A table of ionisation energy and maximum atomic spin moment for single layers

Below are the ionisation energy and maximum atomic spin moment of 13 single layers. None of these numbers comes from experiment. They were all calculated in VASP 6.6.1 at the HSE06 level. The crystal structures were relaxed beforehand, with rev-vdW-DF2.

| crystal | ionisation energy (eV) | max. spin moment of an atom (μB) |
|---|---|---|
| MnH2O2 | 3.35 | 4.608 |
| MnCdCl4 | 7.92 | 4.579 |
| MnZnBr4 | 7.26 | 4.542 |
| MnPtS4 | 6.47 | 3.456 |
| CrSiTe3 | 5.31 | 3.419 |
| CrPSe4 | 6.01 | 3.148 |
| CrBr3 | 7.51 | 3.102 |
| CrSBr | 7.01 | 3.091 |
| CrPS4 | 6.62 | 3.051 |
| CrCl3 | 8.46 | 3.003 |
| CrClO | 7.61 | 2.910 |
| VBr3 | 7.48 | 1.942 |
| VTe2 | 5.23 | 1.460 |

Start with the extremes. MnH2O2 has the largest maximum atomic spin moment in the table, at 4.608 μB. VTe2 has the smallest, at 1.460 μB. Now compare maximum atomic spin moment and ionisation energy. In this table there is no clear relation between them.